**Band gaps for crystals of space group P3m1 that contain aluminium**

Calculated values of band gaps for 9 crystals of space group P3m1 that contain aluminium follow. Method: PBEsol. Program: Quantum ESPRESSO. The structures used here were first relaxed with PBE. The mean atomic mass is not a calculated result. It follows from the formula.

```
crystal    band gap (eV)  mean atomic mass (u)
Al2BAs3             0.30                    48
TiNbAl2             0.00                    49
YAl3N4              2.25                    28
Al3Sb2As            0.29                    67
Al3SbAsP            0.51                    51
Sc2Al3BN6           2.42                    22
TiAl2W              0.00                    71
AlWN2               0.00                    60
TiTaAl2             0.00                    71
```

- Averaged over the 3 crystals that contain nitrogen, the band gap is 1.56 eV. Averaged over the others, it is 0.18 eV.
- Where the band gap is larger, the mean atomic mass is usually lower.
- Al3Sb2As runs against this: its band gap is larger than that of TiNbAl2 (0.29 eV against 0.00 eV), yet its mean atomic mass is higher (67 u against 49 u).